Films with (110) faces: ionisation energy, electron affinity and band gap

Calculated values of ionisation energy, electron affinity and band gap for 11 films with (110) faces are collected in the table. The calculations used r2SCAN in GPAW. The crystal structures were relaxed beforehand with another method, PBEsol.

```
crystal            crystal structure    film  ionisation energy (eV)  electron affinity (eV)  band gap (eV)
LuNbO4(110)                 I4_1/amd  10.1 Å                     7.7                     3.5          4.216
Cs2PdF6(110)                   Fm-3m   9.5 Å                     7.6                     5.0          2.564
Cs2Ga2Br3Cl3(110)               Fmm2  11.3 Å                     5.7                     4.6          1.078
GaP(110)                 zinc blende   9.6 Å                     5.6                     4.4          1.222
GaAs(110)                zinc blende   4.0 Å                     5.5                     3.6          1.875
InP(110)                 zinc blende  10.4 Å                     5.4                     4.1          1.312
GaCuSe2(110)                   I-42d   7.9 Å                     5.3                     3.9          1.403
CsI(110)                   CsCl type  15.9 Å                     5.2                     1.0          4.207
Ca2ZnN2(110)                  I4/mmm  10.0 Å                     3.7                     2.4          1.249
TiC(110)                 zinc blende   8.3 Å                     3.5                     3.3          0.269
RbH(110)                   rock salt  12.6 Å                     3.3                     0.5          2.849
```

Of the crystals in the table, Cs2PdF6(110) has the largest electron affinity, 5.0 eV, and RbH(110) the smallest electron affinity, 0.5 eV. On the whole, the crystals with a larger electron affinity are also those with a higher ionisation energy, with some exceptions. GaP(110) runs against this: its electron affinity is larger than that of LuNbO4(110) (4.4 eV against 3.5 eV), yet its ionisation energy, 5.6 eV, is lower than the 7.7 eV of LuNbO4(110). In TiC(110) versus CsI(110) the tendency breaks down too. Although TiC(110) has the larger electron affinity, at 3.3 eV against 1.0 eV, the ionisation energy of TiC(110) (3.5 eV) is lower than that of CsI(110) (5.2 eV). A mean electron affinity of 4.1 eV belongs to the 4 crystals that contain gallium. For the remaining crystals it is 2.8 eV.